**Crystals that contain germanium compared by maximum zone-centre phonon frequency without LO shift and mean nearest-neighbour distance**

Here you will find 13 crystals that contain germanium, each with its maximum zone-centre phonon frequency without LO shift and mean nearest-neighbour distance as calculated in SIESTA at the LDA level.

| crystal | structure | max. phonon at Γ, no LO shift (cm⁻¹) | mean nearest-neighbour distance (Å) |
|---|---|---|---|
| GeSnC2 | P-6m2 | 880 | 1.9751 |
| GeO2 | P4_2/mnm | 838 | 1.8905 |
| Si3Ge | P3m1 | 502 | 2.3592 |
| SrGeS3 | cubic perovskite | 303 | 2.5739 |
| MgGeAs2 | I-42d | 302 | 2.4815 |
| Fe3Ge | Cu3Au type | 298 | 2.5098 |
| TiNiGe | half-Heusler | 296 | 2.4045 |
| ScGe | rock salt | 255 | 2.7016 |
| PdIrGe | P6_3/mmc | 249 | 2.5405 |
| Ru3Ge | Cu3Au type | 223 | 2.6709 |
| Ge2Bi2Se5 | P-3m1 | 192 | 2.8281 |
| GeSb2Se4 | I-4m2 | 145 | 2.7978 |
| Ge2SeS | P4/mmm | 137 | 2.7386 |

- The largest mean nearest-neighbour distance belongs to Ge2Bi2Se5, and the smallest to GeO2.
- In general, where the maximum zone-centre phonon frequency without LO shift is higher, the mean nearest-neighbour distance is smaller, with some exceptions.
- SrGeS3 and TiNiGe go against this: SrGeS3 has a maximum zone-centre phonon frequency without LO shift of 303 cm⁻¹ and TiNiGe one of 296 cm⁻¹, but the mean nearest-neighbour distance is 2.5739 Å for SrGeS3 and 2.4045 Å for TiNiGe, so that of SrGeS3 is larger.
- Likewise, Ge2Bi2Se5 does not follow the pattern relative to Ge2SeS. Its maximum zone-centre phonon frequency without LO shift is higher (192 cm⁻¹, compared with 137 cm⁻¹ for Ge2SeS), and yet its mean nearest-neighbour distance of 2.8281 Å is larger than the value of 2.7386 Å for Ge2SeS.